Minimum direct gaps of crystals that contain tin

The table lists the minimum direct gaps of 9 crystals that contain tin, calculated with HSE06@PBE in GPAW 26.7.0. Geometries come from a prior relaxation with PBEsol. The mean atomic mass is taken from the formula, not from any calculation.

```json
[
  {"crystal": "Ba3Ta2SnO9", "structure": "P-3m1", "minimum direct gap (eV)": 2.7, "mean atomic mass (u)": 69.11},
  {"crystal": "HfSnSe4", "structure": "I-4", "minimum direct gap (eV)": 2.0, "mean atomic mass (u)": 102.18},
  {"crystal": "Hf2SnO6", "structure": "C222", "minimum direct gap (eV)": 5.4, "mean atomic mass (u)": 63.52},
  {"crystal": "TlSnF3", "structure": "cubic perovskite", "minimum direct gap (eV)": 2.2, "mean atomic mass (u)": 76.02},
  {"crystal": "SnSiO4", "structure": "I-4m2", "minimum direct gap (eV)": 4.6, "mean atomic mass (u)": 35.13},
  {"crystal": "SiGe2SnO8", "structure": "Cmmm", "minimum direct gap (eV)": 3.7, "mean atomic mass (u)": 35.00},
  {"crystal": "Ge3Sn2Te5", "structure": "C2/m", "minimum direct gap (eV)": 0.3, "mean atomic mass (u)": 109.33},
  {"crystal": "SiGeSn2O8", "structure": "P2/m", "minimum direct gap (eV)": 3.3, "mean atomic mass (u)": 38.84},
  {"crystal": "Si3Ge2SnN8", "structure": "Pm", "minimum direct gap (eV)": 4.0, "mean atomic mass (u)": 32.88}
]
```

The largest minimum direct gap belongs to Hf2SnO6 (5.4 eV), the smallest minimum direct gap to Ge3Sn2Te5 (0.3 eV). As a rule, the minimum direct gap is smaller where the mean atomic mass is higher. The tendency fails for Hf2SnO6 compared with SiGe2SnO8: mean atomic mass 63.52 u against 35.00 u, yet minimum direct gap 5.4 eV against 3.7 eV, so its minimum direct gap is larger despite its higher mean atomic mass. Of the crystals, 5 contain oxygen. Their mean minimum direct gap is 3.9 eV, against 2.1 eV for the rest.